## Calculated degree of spin polarisation near the Fermi level, density of states near the Fermi level, density and maximum atomic spin moment of crystals that contain ruthenium

The following table gives 9 crystals that contain ruthenium together with their degree of spin polarisation near the Fermi level, density of states near the Fermi level, density and maximum atomic spin moment, as obtained from PBEsol calculations run in GPAW 26.7.0.

```
crystal	degree of spin polarisation (%)	DOS within 0.2 eV of the Fermi level (states/eV per atom)	density (g/cm³)	max. spin moment of an atom (μB)
ZrRu2N3 (I4/mmm)	0.8	0.61	9.0	0.502
CoNi2Ru (F-43m)	2.7	1.58	10.1	1.701
Al2Co3Ru3 (P-6m2)	12.0	1.25	8.9	0.887
Ti3Ru5 (Im-3m)	15.3	0.95	9.6	0.850
La2ScRuO6 (P4/mmm)	22.8	0.34	6.9	0.516
Fe3RuPb4 (R3)	37.4	0.64	12.1	2.416
CoRu (CsCl type)	51.9	1.68	11.0	1.296
VRuO3 (R32)	63.2	0.54	6.9	0.867
ScRuBi2O6 (R3)	90.8	0.43	8.6	0.736
```

If you sort the table by density, you will find that a higher density generally means a higher density of states near the Fermi level. Look at Fe3RuPb4 and CoNi2Ru to see that the rule is not strict: Fe3RuPb4 has a higher density (12.1 g/cm³ against 10.1 g/cm³), but a lower density of states near the Fermi level (0.64 states/eV per atom against 1.58 states/eV per atom). The density of ZrRu2N3, 9.0 g/cm³, is close to the 8.9 g/cm³ of Al2Co3Ru3, but the two crystals are clearly apart in density of states near the Fermi level, with 0.61 states/eV per atom and 1.25 states/eV per atom.